### Computed lattice parameter a and elastic constant C11 of crystals of space group P4mm that contain carbon

The table lists the lattice parameter a and elastic constant C11 of 7 crystals of space group P4mm that contain carbon, which we calculate with PBEsol in the unnamed code.

```
crystal   a (Å)  C11 (GPa)
Ti3VCN3    2.97     547.96
HfTi3CN3   3.05     529.95
TiNbCN     3.07     542.43
Nb2W2CN    3.12     537.30
KTi2PC     4.03     134.23
RbTi2PC    4.04     126.61
CsTi2PC    4.04     119.00
```

Crystals with a higher elastic constant C11 mostly have a smaller lattice parameter a. TiNbCN departs from this tendency. Its elastic constant C11 is higher than that of HfTi3CN3 (542.43 GPa against 529.95 GPa), but its lattice parameter a is larger (3.07 Å against 3.05 Å).